# Computed mean nearest-neighbour distance and formation energy for crystals that contain magnesium

Each row of the table is one of 12 crystals that contain magnesium, and the columns give the mean nearest-neighbour distance and formation energy. These values were obtained by calculation with MACE-MPA-0 in MACE.

\begin{tabular}{lrrr}
\hline
crystal & structure & mean nearest-neighbour distance (Å) & formation energy (eV/atom) \\
\hline
Mg3Cu3As4 & P-43m & 2.52 & -0.18 \\
MgZrO3 & Pnma & 2.07 & -3.13 \\
Mg2P2O7 & C2/m & 1.64 & -2.71 \\
MgZn2Se3 & P-3m1 & 2.69 & -0.69 \\
MgAgHBr2 & Pmmm & 2.48 & -0.59 \\
Mg2SnO4 & P-3m1 & 2.00 & -2.21 \\
La2MgGeO6 & P4/mmm & 2.06 & -2.89 \\
MgCuO2 & Cmme & 2.02 & -1.74 \\
MgNiSb & half-Heusler & 2.64 & -0.42 \\
Mg2SO & P4/mmm & 2.39 & -1.69 \\
Mg3Se2S & I-4m2 & 2.54 & -1.31 \\
Mg2ZnGeO4 & P4mm & 2.12 & -1.95 \\
\hline
\end{tabular}

- As a rough rule, crystals with a higher formation energy also tend to have a larger mean nearest-neighbour distance.
- Mg3Cu3As4 and MgZn2Se3 run against this tendency. Mg3Cu3As4 has the higher formation energy of the two (−0.18 eV/atom and −0.69 eV/atom), while its mean nearest-neighbour distance is smaller (2.52 Å and 2.69 Å).
- Scanning the formation energy column, you will find the largest value for Mg3Cu3As4, at −0.18 eV/atom, and the smallest for MgZrO3, at −3.13 eV/atom.
- The 7 crystals that contain oxygen have a mean formation energy of −2.33 eV/atom. For the others the mean is −0.64 eV/atom.